Calculated effective electron mass and minimum direct gap of crystals that contain niobium

Listed below are 8 crystals that contain niobium with their effective electron mass and minimum direct gap. The values were calculated in VASP at the HSE06 level. Before these calculations, all structures had been relaxed with r2SCAN. Unlike the other columns, the mean atomic mass followed directly from the chemical formula.

```
crystal                electron mass (mₑ)  minimum direct gap (eV)  mean atomic mass (u)
K2TaNbO6 (Cm)                        0.58                    3.766                  44.8
Nb2MoO8 (Cmm2)                       1.41                    2.929                  37.3
NbRhGe (half-Heusler)                0.24                    1.732                  89.5
NbRhPb (half-Heusler)                0.25                    1.653                 134.3
NbRhSi (half-Heusler)                0.22                    1.543                  74.6
NbTlPt (half-Heusler)                0.73                    1.115                 164.1
NbGaPt (half-Heusler)                0.18                    1.093                 119.2
NbInPt (half-Heusler)                0.18                    1.041                 134.3
```

Where the minimum direct gap was larger, the effective electron mass was usually larger too. NbRhGe and NbTlPt went against this. With a minimum direct gap of 1.732 eV, NbRhGe exceeded NbTlPt, at 1.115 eV, yet the effective electron mass of NbRhGe was 0.24 mₑ and thus smaller than the 0.73 mₑ of NbTlPt. Splitting the table into the 3 crystals that contain rhodium and the rest gave mean effective electron masses of 0.24 mₑ and 0.62 mₑ.